# Calculated density and mean nearest-neighbour distance for crystals that contain arsenic

For 11 crystals that contain arsenic the density and mean nearest-neighbour distance were computed with PBEsol, using VASP, and the results are listed below. The average atomic mass is just a consequence of the composition, so it is not an output of the calculations.

```
crystal      structure  density (g/cm³)  mean nearest-neighbour distance (Å)  mean atomic mass (u)
Al6InAs2P5        Imm2            3.165                               2.4008                    42
Al4As2PN          Pmm2            3.429                               2.2501                    38
Ca6AsP2I3         C2/m            3.611                               2.9544                    63
Al5As4N            R3m            3.680                               2.2851                    45
Al5GaAs3N3        P3m1            4.102                               2.0670                    39
Al2Ga2AsN3          Cm            4.785                               1.9941                    39
Ga3B3Sb4As2         Cm            5.770                               2.2820                    73
GaInAs2          Fd-3m            6.729                               2.7019                    84
Ru2BiAsO6           R3            8.371                               2.0349                    58
Ru3OsAs8          C2/m            9.082                               2.4365                    91
TiWAs2            Imm2            9.853                               2.5366                    95
```

In most cases, a crystal whose mean atomic mass is higher also has a density that is higher. Ca6AsP2I3 and Al2Ga2AsN3 are a case where the trend breaks. Although Ca6AsP2I3 has the higher mean atomic mass, at 63 u versus 39 u, its density is lower, at 3.611 g/cm³ versus 4.785 g/cm³. Ca6AsP2I3 ends up less dense even though its atoms weigh more on average. They are simply spread out more, with a volume per atom of 29.0 Å³ against 13.5 Å³ for Al2Ga2AsN3. Because density is mean atomic mass over volume per atom, this is enough to put Ca6AsP2I3 below Al2Ga2AsN3. Another exception shows up when Ga3B3Sb4As2 is compared with Ru2BiAsO6. The mean atomic mass of Ga3B3Sb4As2 is higher, 73 u against 58 u, yet its density is lower: 5.770 g/cm³ for Ga3B3Sb4As2 and 8.371 g/cm³ for Ru2BiAsO6. The atoms of Ga3B3Sb4As2 are heavier than those of Ru2BiAsO6, yet Ga3B3Sb4As2 is the less dense of the two. The reason is that they take up more room: the volume per atom is 21.1 Å³ for Ga3B3Sb4As2 against 11.5 Å³ for Ru2BiAsO6. Since density is mean atomic mass over volume per atom, the extra volume outweighs the extra mass. If you take only the 5 crystals that contain aluminium, their mean density is 3.832 g/cm³. For the others it is 7.236 g/cm³.